For 11 point defects in crystals that contain oxygen we calculated the maximum atomic spin moment and maximum gap near the Fermi level with AM05 in SIESTA 5.4.2, and the table collects the results. We took the structures as relaxed with PBE and did not relax them again.

\begin{tabular}{lrrrr}
\hline
crystal & crystal structure & defect & max. spin moment of an atom (μB) & max. gap near the Fermi level (eV) \\
\hline
Na2TaNbO6 & R3 & Ta interstitial, cell of 41 atoms & 0.583 & 2.464 \\
KSrVO4 & Pnma & Y-doped, cell of 28 atoms & 0.462 & 3.604 \\
LuVO4 & I4\_1/a & V vacancy, cell of 23 atoms & 0.897 & 1.307 \\
ZrTiPb2O6 & Pmm2 & N-doped, cell of 30 atoms & 0.710 & 1.970 \\
BaSrZr2O6 & I-42m & 8.33\% N & 0.636 & 2.358 \\
MgSeO4 & Cmcm & Nb-doped, cell of 36 atoms & 0.283 & 2.728 \\
HfSiO4 & I-4m2 & Al-doped, +1\% biaxial strain in the (001) plane, cell of 24 atoms & 0.138 & 5.218 \\
BiFeO3 & R3c & Pb-doped, cell of 30 atoms & 3.629 & 0.277 \\
GeSnO4 & Cmmm & Sn vacancy, cell of 23 atoms & 0.769 & 0.568 \\
Na5ReO6 & C2/m & O vacancy (site 2 of 2), cell of 35 atoms & 0.696 & 2.107 \\
Si2GeO6 & C2 & 16.7\% N & 0.748 & 3.180 \\
\hline
\end{tabular}

The maximum atomic spin moment and the maximum gap near the Fermi level mostly pull in opposite directions here. Where the maximum atomic spin moment is larger, the maximum gap near the Fermi level is usually smaller. Si2GeO6 with 16.7% N and BaSrZr2O6 with 8.33% N go against the trend. Si2GeO6 with 16.7% N has the larger maximum atomic spin moment of the two (0.748 μB versus 0.636 μB), but its maximum gap near the Fermi level of 3.180 eV is larger than the 2.358 eV we get for BaSrZr2O6 with 8.33% N. If you scan the maximum atomic spin moment column, the top value belongs to Pb-doped BiFeO3 with 3.629 μB and the bottom value to Al-doped HfSiO4 with 0.138 μB.